Young's modulus, mean nearest-neighbour distance, Poisson's ratio and bulk modulus computed for crystals that contain zirconium

The following table gives calculated values of Young's modulus, mean nearest-neighbour distance, Poisson's ratio and bulk modulus for 14 crystals that contain zirconium. All calculations used PET-OMat-S and were run in UPET.

| crystal | structure | Young's modulus (GPa) | mean nearest-neighbour distance (Å) | Poisson's ratio | bulk modulus (GPa) |
|---|---|---|---|---|---|
| Zr6AlSn | Pm-3 | 105.6 | 2.85 | 0.31 | 93.3 |
| ScZr3N | Cmcm | 133.4 | 2.40 | 0.27 | 98.8 |
| Zr4SiGe3 | Pmm2 | 123.8 | 2.77 | 0.30 | 101.8 |
| ZrHfAlPd | F-43m | 9.5 | 2.89 | 0.49 | 109.2 |
| ZrTaInC | P-6m2 | 204.7 | 2.45 | 0.25 | 136.2 |
| ZrAlC2 | R-3m | 176.6 | 2.24 | 0.33 | 178.3 |
| ZrHfCo4Si4 | Cmmm | 250.3 | 2.37 | 0.27 | 179.7 |
| Zr7HfC8 | C2/m | 379.9 | 2.34 | 0.21 | 220.2 |
| Zr2Hf2CN3 | R3m | 359.0 | 2.28 | 0.25 | 235.5 |
| Zr3HfN4 | R-3m | 332.4 | 2.28 | 0.27 | 239.7 |
| ZrHf4TiN6 | C2/m | 344.2 | 2.23 | 0.27 | 247.1 |
| Zr2Ti3MoN6 | Cm | 323.7 | 2.13 | 0.28 | 250.8 |
| ZrV2CN2 | Imm2 | 333.8 | 2.07 | 0.28 | 251.1 |
| Zr4HfTi2WN8 | I4/mmm | 338.9 | 2.24 | 0.28 | 260.6 |

- The mean nearest-neighbour distance is largest for ZrHfAlPd and smallest for ZrV2CN2, at 2.89 Å and 2.07 Å respectively.
- In general, the higher the bulk modulus, the smaller the mean nearest-neighbour distance, although the trend is not strict.
- An exception: ZrHfAlPd has a higher bulk modulus than ScZr3N (109.2 GPa and 98.8 GPa), but the mean nearest-neighbour distance of ZrHfAlPd, 2.89 Å, is larger than that of ScZr3N, 2.40 Å.
- The tendency fails for Zr7HfC8 and ZrAlC2 too. Although the bulk modulus of Zr7HfC8, 220.2 GPa, is higher than that of ZrAlC2, 178.3 GPa, the mean nearest-neighbour distance of Zr7HfC8, 2.34 Å, is larger than that of ZrAlC2, 2.24 Å.